### Crystals of space group R3m that contain oxygen: c-axis phonon-limited electron mobility at 300 K, band gap and volume per atom

This table gives calculated c-axis phonon-limited electron mobility at 300 K, band gap and volume per atom for 6 crystals of space group R3m that contain oxygen. The method is r2SCAN, and the calculations were done in VASP. The mobility also draws on other calculations: HSE06 bands from VASP, and GGA electron–phonon couplings from Quantum ESPRESSO.

\begin{tabular}{lrrr}
\hline
crystal & c-axis phonon-limited electron mobility at 300 K (cm²/(V s)) & band gap (eV) & volume per atom (Å³) \\
\hline
HfSnO3 & 101 & 3.1 & 14.22 \\
MgCdO2 & 225 & 1.2 & 14.02 \\
InAsO3 & 58 & 3.4 & 15.63 \\
ZnO & 355 & 1.2 & 11.88 \\
In2O3 & 208 & 1.1 & 13.50 \\
HfPbO3 & 74 & 3.5 & 14.22 \\
\hline
\end{tabular}

As a rule here, the band gap is larger in crystals whose volume per atom is larger. Compare InAsO3 with HfPbO3. With 15.63 Å³ against 14.22 Å³, InAsO3 has the larger volume per atom. Its band gap, however, is smaller, at 3.4 eV against 3.5 eV. At one end of the band gap column stands HfPbO3 with 3.5 eV. At the other end stands In2O3 with 1.1 eV.